# Crystals of space group R-3m and their calculated minimum optical phonon frequency, density of states near the Fermi level, Drude plasma energy and c-axis phonon-limited resistivity at 300 K

For 9 crystals of space group R-3m, the minimum optical phonon frequency, density of states near the Fermi level, Drude plasma energy and c-axis phonon-limited resistivity at 300 K listed here were obtained from calculations with r2SCAN, carried out in the unnamed code.

```
crystal   min. optical phonon at Γ (cm⁻¹)  DOS within 0.2 eV of the Fermi level (states/eV per atom)  Drude plasma energy (eV)  c-axis phonon-limited resistivity at 300 K (μΩ cm)
TaAlC2                              110.0                                                      0.135                       4.6                                                  33
Ta2Al3Co                            113.4                                                      0.752                       3.4                                                  33
Y2C                                 129.2                                                      0.772                       2.3                                                 161
TaSiC2                              152.1                                                      0.244                       5.9                                                  18
ZrAlC2                              181.4                                                      0.572                       5.7                                                  25
ScHfN2                              182.7                                                      0.222                       6.8                                                  11
ZrTiC2                              211.9                                                      0.135                       3.5                                                  15
TiVC2                               218.8                                                      0.407                       4.9                                                  26
ScTiN2                              222.8                                                      0.322                       5.7                                                  15
```

The values of Drude plasma energy lie between 2.3 eV, found for Y2C, and 6.8 eV, found for ScHfN2. The c-axis phonon-limited resistivity at 300 K generally decreases as the Drude plasma energy increases. Where the Drude plasma energy is higher, the c-axis phonon-limited resistivity at 300 K is for the most part lower. An exception is found in ZrAlC2 and ZrTiC2. The Drude plasma energy of ZrAlC2 is higher (5.7 eV against 3.5 eV), but its c-axis phonon-limited resistivity at 300 K, at 25 μΩ cm, is higher than that of ZrTiC2, at 15 μΩ cm.